**Computed lattice parameter a, density of states near the Fermi level and density of crystals with the half-Heusler structure**

This table gives the lattice parameter a, density of states near the Fermi level and density of 11 crystals with the half-Heusler structure. The values come from LDA calculations run in ABINIT. No calculation was needed for the mean atomic mass. The formula determines it.

```
crystal,mean atomic mass (u),a (Å),DOS within 0.2 eV of the Fermi level (states/eV per atom),density (g/cm³)
InIrBi,172,6.44,0.445,12.8
InIrAs,127,6.11,0.482,11.1
InIrP,113,5.99,0.502,10.4
MgPdBi,113,6.37,0.370,8.7
InNiSn,97,6.07,0.354,8.7
MgCuBi,99,6.26,0.185,8.0
MgAgBi,114,6.56,0.207,8.0
MgAgAs,69,6.13,0.107,6.0
LiInSn,80,6.59,0.061,5.6
LiInGe,65,6.21,0.038,5.4
MgAgP,54,5.98,0.053,5.1
```

Crystals with a higher density mostly have a higher density of states near the Fermi level as well. This is a tendency, and exceptions occur. InIrBi and InIrP form an exception. The density of InIrBi is 12.8 g/cm³, against 10.4 g/cm³ for InIrP. The density of states near the Fermi level of InIrBi is 0.445 states/eV per atom, which is lower than the 0.502 states/eV per atom of InIrP. The densities here are probably slightly too high. LDA usually gives volumes slightly smaller than measured.